For 6 crystals that contain lanthanum, the table reports net spin moment per atom and band gap as obtained from calculations with r2SCAN+rVV10. These calculations were carried out in the unnamed code. The crystal structures were relaxed beforehand with PBE. The column of mean atomic masses is derived from the formulas, not from the calculations.

| crystal | structure | net moment per atom (μB) | mean atomic mass (u) | band gap (eV) |
|---|---|---|---|---|
| LaYFe2O6 | P4/mmm | 0.8 | 43.55 | 0.000 |
| La2AlFeO6 | R-3 | 0.5 | 45.66 | 1.737 |
| La2ScFeO6 | P-6m2 | 0.5 | 47.46 | 0.338 |
| La4NiPdO8 | C2/m | 0.1 | 60.62 | 0.000 |
| LaGd3O6 | P3m1 | 2.1 | 70.67 | 4.042 |
| LaGd3S6 | P3m1 | 2.1 | 80.30 | 2.111 |

Crystals with a larger net spin moment per atom tend to have a larger band gap. One exception concerns LaYFe2O6 and La2AlFeO6. Of the two, LaYFe2O6 has the larger net spin moment per atom, at 0.8 μB compared with 0.5 μB. Its band gap of 0.000 eV is nevertheless smaller than the 1.737 eV found for La2AlFeO6. The 3 crystals that contain iron have a mean band gap of 0.692 eV. The remaining crystals average 2.051 eV.